## A table of electron affinity, band gap and ionisation energy for films that contain oxygen

Below are 6 films that contain oxygen with their electron affinity, band gap and ionisation energy, calculated with revPBE+D3(BJ) using GPAW 26.7.0. Relaxation of the structures was done separately, with PBEsol.

```
crystal             crystal structure                    film  electron affinity (eV)  band gap (eV)  ionisation energy (eV)
MgZnO2(010)                      Pmmn                   8.5 Å                   2.733            2.3                   5.063
Bi2SeO2(101)                   I4/mmm                   7.4 Å                   2.637            1.7                   4.377
SiGeO4(100)                   P-42_1m                   6.5 Å                   5.201            3.2                   8.356
GaInCu2O4(10-10)                P-3m1                  10.9 Å                   4.414            0.4                   4.812
AlGaO3(10-11)                     R-3                  16.1 Å                   4.026            2.8                   6.874
Mg5Zn5Se6O4(11-20)                  –  10 Å, O at the surface                   3.354            1.9                   5.234
```

There is a clear tendency here. Where the electron affinity is larger, the ionisation energy is usually higher too. GaInCu2O4(10-10) and Mg5Zn5Se6O4(11-20) are an exception. GaInCu2O4(10-10) has a larger electron affinity than Mg5Zn5Se6O4(11-20) (4.414 eV and 3.354 eV), but a lower ionisation energy (4.812 eV and 5.234 eV). SiGeO4(100) has the largest electron affinity in the table, at 5.201 eV. Bi2SeO2(101) has the smallest electron affinity, at 2.637 eV.